Listed are 10 films that contain tungsten with their density of states near the Fermi level and work function, all computed at the revPBE level in SIESTA 5.4.2. All calculations use structures relaxed earlier with PBEsol.

| crystal | crystal structure | film | DOS within 0.2 eV of the Fermi level (states/eV per atom) | work function (eV) |
|---|---|---|---|---|
| WP(11-20) | WC type | 4.8 Å | 0.26 | 4.4 |
| WP2(010) | Cmc2_1 | 22.3 Å | 0.27 | 4.7 |
| Nb2VWO8(010) | Cmm2 | 3.4 Å | 0.34 | 4.6 |
| WMoSi4(100) | C2/m | 11.7 Å | 0.38 | 4.3 |
| HfWN2(11-20) | P-6m2 | 7.3 Å | 0.55 | 3.7 |
| CoWP(001) | Pnma | 10.0 Å | 0.64 | 3.9 |
| Nb2WMo2(100) | C2/m | 13.0 Å | 0.66 | 3.1 |
| W6Mo(110) | C2/m | 13.0 Å | 0.66 | 4.1 |
| Ta3W2N5(10-10) | – | 8 Å, W at the surface | 0.75 | 4.1 |
| TaWMo(100) | Fmm2 | 7.9 Å | 0.97 | 3.4 |

A larger work function tends to go with a lower density of states near the Fermi level. W6Mo(110) and HfWN2(11-20) run against the tendency. W6Mo(110) has the larger work function, 4.1 eV against 3.7 eV, yet the higher density of states near the Fermi level, 0.66 states/eV per atom against 0.55 states/eV per atom.